We calculated the minimum direct gaps of 16 crystals that contain germanium. The method was HSE06@PBE. The program was GPAW. The results are collected in the table below. All structures had been relaxed in advance. That relaxation used PBE, a different method. The average atomic mass is given for reference. It follows from the formula of each crystal.

| crystal | structure | mean atomic mass (u) | minimum direct gap (eV) |
|---|---|---|---|
| Tl2CdGeTe4 | I-42m | 138.03 | 0.9 |
| GeSnTeSe | R3m | 99.48 | 0.6 |
| CsGeI2Cl | Pmmm | 98.96 | 2.7 |
| NaGeI3 | P2_1/m | 95.26 | 3.2 |
| GeSe2 | Fdd2 | 76.86 | 2.5 |
| MgGeSeS | R3m | 51.99 | 1.7 |
| GeSnO3 | R32 | 47.87 | 1.4 |
| SiGe2Sn3N8 | Pm | 45.82 | 2.0 |
| Si2Ge | C2/c | 42.93 | 1.0 |
| SiGeSn2O8 | C2 | 38.84 | 4.4 |
| SiGe2SnO8 | P3 | 35.00 | 4.9 |
| GeO2 | P6_322 | 34.88 | 5.1 |
| SiGe3O8 | P3m1 | 31.16 | 4.8 |
| SiGeO4 | P-6m2 | 27.45 | 5.9 |
| Si6GeC5 | P31m | 25.10 | 2.3 |
| LiGeBO4 | I-4 | 22.05 | 6.7 |

- Now compare the mean atomic mass with the minimum direct gap. Crystals with a higher mean atomic mass mostly have a smaller minimum direct gap. This is a tendency, not a strict rule.
- Be careful with this trend. For CsGeI2Cl, the mean atomic mass is 98.96 u and the minimum direct gap is 2.7 eV. For Si2Ge, the mean atomic mass is 42.93 u and the minimum direct gap is 1.0 eV. Here the higher mean atomic mass comes with a minimum direct gap that is larger.
- Let us start with the minimum direct gap. LiGeBO4 has the largest minimum direct gap in the table, at 6.7 eV. GeSnTeSe has the smallest, at 0.6 eV.
- Take the 7 crystals that contain oxygen. Their minimum direct gap averages 4.7 eV. The other crystals average 1.9 eV.